# Calculated band gaps of crystals of space group R-3 that contain tin

Take 9 crystals of space group R-3 that contain tin. Their band gaps, as listed below, were obtained from LDA calculations in FLEUR. All structures had already been relaxed with PBEsol. The values here were calculated on those structures. The mean atomic mass needs no calculation of this kind. You can read it off the formula.

```
crystal    band gap (eV)  mean atomic mass (u)
Sn                 0.000                 118.7
MgSnO3             2.677                  38.2
Li8SnO6            4.021                  18.0
CdSnO3             1.009                  55.8
MnSnO3             0.000                  44.3
SiSn3O8            1.254                  42.7
Y2PtSnO6           0.000                  58.8
CaSnO3             2.990                  41.4
PtSnBi2O6          0.000                  82.8
```

The mean atomic mass and the band gap tend to go opposite ways. A higher mean atomic mass usually comes with a smaller band gap. There can be exceptions. Compare CdSnO3 with MnSnO3. The mean atomic mass is 55.8 u for CdSnO3 and 44.3 u for MnSnO3. The band gap is 1.009 eV for CdSnO3 and 0.000 eV for MnSnO3. So here the trend breaks, since the band gap of CdSnO3 is larger.